## Computed shear modulus, density and Debye temperature of crystals that contain aluminium

This data set lists the shear modulus, density and Debye temperature of 10 crystals that contain aluminium, all calculated with PET-OMat-S in UPET. Some of these crystals exist only on paper, and calculations of this kind do not show which of them can be made.

| crystal | shear modulus (GPa) | density (g/cm³) | elastic Debye temperature (K) |
|---|---|---|---|
| Al2CdSe4 (spinel) | 26 | 4.9 | 267.7 |
| Ti4Al2BiSb (Pmm2) | 37 | 6.5 | 303.6 |
| AlGaS3 (R3c) | 38 | 3.5 | 414.4 |
| AlInP2 (P-4m2) | 38 | 3.6 | 374.6 |
| Al2CoCu7 (Pm) | 45 | 7.5 | 354.4 |
| Al3InP2N2 (Pm) | 56 | 3.6 | 512.8 |
| TiAl3 (Cu3Au type) | 64 | 3.4 | 573.7 |
| AlNi (P4/mmm) | 73 | 5.9 | 511.2 |
| ScAl2InN4 (Aem2) | 74 | 4.4 | 584.7 |
| Sc2AlInN4 (C2/m) | 112 | 5.4 | 675.9 |

In most cases, a crystal whose shear modulus is higher also has a Debye temperature that is higher, although there are exceptions. Compare Al2CoCu7 with AlGaS3. Although Al2CoCu7 has the higher shear modulus (45 GPa, against 38 GPa for AlGaS3), its Debye temperature of 354.4 K is lower than the 414.4 K of AlGaS3.